## Computed defect formation energy and outward shift of the neighbours for point defects in crystals that contain gallium

The table lists defect formation energy and outward shift of the neighbours for 9 point defects in crystals that contain gallium. All values were calculated with PBE in VASP.

```
crystal      crystal structure                                                     defect  defect formation energy (eV)  mean outward shift of neighbours (Å)
YSc2GaN4                   R3m                         Sc-on-Y antisite, cell of 32 atoms                          -0.6                                -0.073
Al3Ga3As2P4               Pmm2          As-on-Al antisite (site 1 of 3), cell of 24 atoms                           2.5                                 0.131
Al3GaSb2P2               P-4m2  P-on-Al antisite (next to 2 P and 2 Sb), cell of 32 atoms                           2.1                                 0.037
Al3GaO6                    R-3                 Al vacancy (site 2 of 2), cell of 39 atoms                          10.7                                 0.152
AlGa6InN8                P-42m                 Ga vacancy (site 2 of 3), cell of 31 atoms                           6.9                                 0.275
Ga3SbAs2                  Imm2                        Sb-on-As antisite, cell of 30 atoms                           0.5                                 0.134
GaInSb2                  P-4m2                        Ga-on-In antisite, cell of 32 atoms                          -0.1                                -0.128
Ga2InBi3                  P3m1          Bi-on-Ga antisite (site 2 of 2), cell of 24 atoms                           0.7                                 0.265
Al2Ga2AsN3                P3m1                               As vacancy, cell of 31 atoms                          -1.5                                -0.289
```

In general, the larger the outward shift of the neighbours, the higher the defect formation energy. Not every pair fits. For the Sb-on-As antisite in Ga3SbAs2 the outward shift of the neighbours is 0.134 Å, for the P-on-Al antisite in Al3GaSb2P2 it is 0.037 Å, so the Sb-on-As antisite in Ga3SbAs2 has the larger outward shift of the neighbours. Its defect formation energy, 0.5 eV, is still lower than that of the P-on-Al antisite in Al3GaSb2P2, 2.1 eV. Crystals that contain aluminium, 5 of them, have a mean defect formation energy of 4.1 eV. The remaining ones have a mean of 0.1 eV. All defects here are neutral. The energies refer to exchange of atoms with the pure elements.